# Worked example: formation energies for crystals of space group Fdd2

The formation energies of 6 crystals of space group Fdd2 are given below. These values come from calculations with PET-MAD-S 1.6 in UPET 0.3.1. The mean atomic masses require no calculation. They are taken from the formulas.

```
crystal  formation energy (eV/atom)  mean atomic mass (u)
ZrHfN2                      -1.9501                  74.4
BaSbBr                      -1.2175                 113.0
NaBiS2                      -0.8916                  74.0
TiP2S6                      -0.7403                  33.6
In2TeS                      -0.5438                  97.3
TaSiGe                      -0.3106                  93.9
```

Look at the column for the formation energy. Its largest entry, -0.3106 eV/atom, is that of TaSiGe. Its smallest entry, -1.9501 eV/atom, is that of ZrHfN2. Plotting the mean atomic mass against the formation energy would give a scattered picture. In this table the two show no clear connection.